### Crystals of space group P3m1, calculated volume per atom, bulk modulus and minimum optical phonon frequency

We ran PET-OMAD-S+D3(BJ) calculations in UPET for 9 crystals of space group P3m1. The table shows the resulting volume per atom, bulk modulus and minimum optical phonon frequency.

```json
[
  {"crystal": "Hf2Si3C5", "volume per atom (Å³)": 12.2, "bulk modulus (GPa)": 182, "min. optical phonon at Γ (cm⁻¹)": 24.4},
  {"crystal": "Mg2ZnCdTe4", "volume per atom (Å³)": 30.9, "bulk modulus (GPa)": 43, "min. optical phonon at Γ (cm⁻¹)": 24.7},
  {"crystal": "MgCdHgS3", "volume per atom (Å³)": 23.5, "bulk modulus (GPa)": 63, "min. optical phonon at Γ (cm⁻¹)": 25.0},
  {"crystal": "Mg2ZnCdSe4", "volume per atom (Å³)": 24.8, "bulk modulus (GPa)": 55, "min. optical phonon at Γ (cm⁻¹)": 28.7},
  {"crystal": "ZnCdTe2", "volume per atom (Å³)": 29.9, "bulk modulus (GPa)": 49, "min. optical phonon at Γ (cm⁻¹)": 31.1},
  {"crystal": "MgCdPI", "volume per atom (Å³)": 28.8, "bulk modulus (GPa)": 31, "min. optical phonon at Γ (cm⁻¹)": 31.3},
  {"crystal": "Mg2ZnCdS4", "volume per atom (Å³)": 21.6, "bulk modulus (GPa)": 65, "min. optical phonon at Γ (cm⁻¹)": 41.1},
  {"crystal": "Zn2PCl", "volume per atom (Å³)": 20.8, "bulk modulus (GPa)": 46, "min. optical phonon at Γ (cm⁻¹)": 45.4},
  {"crystal": "Sc2Al3GaN6", "volume per atom (Å³)": 9.2, "bulk modulus (GPa)": 233, "min. optical phonon at Γ (cm⁻¹)": 106.3}
]
```

Crystals with a higher bulk modulus mostly have a smaller volume per atom. MgCdHgS3 breaks the pattern when set beside Zn2PCl. Its bulk modulus is higher (63 GPa against 46 GPa). Its volume per atom, however, is larger (23.5 Å³ against 20.8 Å³). Of all entries, Sc2Al3GaN6 has the highest bulk modulus, 233 GPa. MgCdPI has the lowest one, 31 GPa.

Not every crystal here is known to be makeable. Calculations like these cannot settle that. Some exist only on paper.